Minimum direct gap and formation energy for a set of crystals of space group Pmm2 that contain arsenic

In this exercise we work with 10 crystals of space group Pmm2 that contain arsenic, whose minimum direct gap and formation energy were computed at the r2SCAN level in VASP. Mean atomic masses need no calculation of this kind, since they follow from the formula.

| crystal | mean atomic mass (u) | minimum direct gap (eV) | formation energy (eV/atom) |
|---|---|---|---|
| Al3Ga3As2P4 | 47 | 1.834 | −0.5944 |
| AlIn3As2P2 | 73 | 1.035 | −0.4424 |
| B2SbAs | 55 | 0.798 | 0.1724 |
| Al2In2Sb3As | 90 | 0.732 | −0.2794 |
| Al3Ga3Sb4As2 | 77 | 0.686 | −0.3074 |
| AlTlAsP | 84 | 0.471 | −0.2596 |
| In3As2P | 88 | 0.350 | −0.3801 |
| AlIn7As8 | 89 | 0.328 | −0.4139 |
| In4As3P | 89 | 0.293 | −0.3852 |
| In4SbAsP2 | 90 | 0.156 | −0.3101 |

Of all entries, B2SbAs shows the highest formation energy (0.1724 eV/atom), while Al3Ga3As2P4 shows the lowest (−0.5944 eV/atom). Plotted against each other, formation energy and mean atomic mass would show no clear trend in this table. Not all of the crystals here need be makeable, and calculations of this kind cannot settle that. Some exist only on paper.